This table reports calculated minimum direct gaps for 8 crystals that contain gallium. The calculations were made with PBE0@PBE in GPAW 26.7.0. The crystal structures were relaxed beforehand with a different method, PBEsol. The mean atomic mass is fixed by the formula of each crystal and is therefore not a calculated result.

```
crystal       structure  mean atomic mass (u)  minimum direct gap (eV)
Al2GaBSb2As2         Cm                  66.0                      1.5
SrGaSiH            P3m1                  46.6                      2.3
Ga2CdSe4            I-4                  81.1                      3.0
AlGaBi2O6         P-6m2                  61.1                      3.6
GaInO3              R32                  46.5                      4.1
AlGaIn2O6          Imm2                  42.2                      4.5
BaZrGa2O6        P4/mmm                  46.4                      4.8
GaAlN2               Cm                  31.2                      5.0
```

GaAlN2 has the largest minimum direct gap in the table, at 5.0 eV, while Al2GaBSb2As2 has the smallest, at 1.5 eV. The table shows a general trend of lower mean atomic masses in crystals with larger minimum direct gaps.

Compared with Al2GaBSb2As2, Ga2CdSe4 has a larger minimum direct gap, 3.0 eV against 1.5 eV. Its mean atomic mass, however, is higher: 81.1 u for Ga2CdSe4 and 66.0 u for Al2GaBSb2As2. Taking the 4 crystals that contain oxygen as a group, I obtain a mean minimum direct gap of 4.2 eV, against 3.0 eV for all other entries.